## Density, maximum zone-centre phonon frequency without LO shift and formation energy of crystals of four elements

UPET 0.3.1 calculations at the PET-OMAD-S level gave the density, maximum zone-centre phonon frequency without LO shift and formation energy of the 10 crystals of four elements listed here. No calculation enters the mean atomic mass, which follows from the formula.

| crystal | mean atomic mass (u) | density (g/cm³) | max. phonon at Γ, no LO shift (cm⁻¹) | formation energy (eV/atom) |
|---|---|---|---|---|
| Hg2PbTe2Se (Imm2) | 157 | 7.25 | 140.2 | −0.1501 |
| Pb4Te2SeS (Cm) | 149 | 8.37 | 177.9 | −0.2672 |
| Pb6Te2SeS3 (C2/m) | 139 | 8.09 | 180.4 | −0.4710 |
| Au2HgSiTe4 (I-42m) | 142 | 7.72 | 322.3 | 0.0028 |
| Ta2NbVSi4 (Pmmm) | 77 | 8.68 | 399.9 | −0.3247 |
| Cu2HgSiSe4 (I-42m) | 84 | 6.33 | 401.3 | −0.2797 |
| TaReMoP3 (P-6) | 93 | 10.70 | 414.4 | −0.6938 |
| Ga2In3As2N3 (Imm2) | 68 | 6.29 | 519.8 | −0.0422 |
| Al4In2Sb5N (P3m1) | 80 | 4.85 | 719.8 | 0.0271 |
| Zn3Al2Ge3N8 (Cmm2) | 36 | 5.33 | 845.3 | −0.4446 |

Zn3Al2Ge3N8 has the highest maximum zone-centre phonon frequency without LO shift in the table (845.3 cm⁻¹), and Hg2PbTe2Se has the lowest (140.2 cm⁻¹). Where the mean atomic mass is higher, the maximum zone-centre phonon frequency without LO shift is mostly lower. One exception: TaReMoP3 has a higher mean atomic mass than Ta2NbVSi4 (93 u against 77 u), while its maximum zone-centre phonon frequency without LO shift is higher (414.4 cm⁻¹ against 399.9 cm⁻¹). Mean maximum zone-centre phonon frequency without LO shift: 695.0 cm⁻¹ for the 3 crystals that contain nitrogen, 290.9 cm⁻¹ for the rest.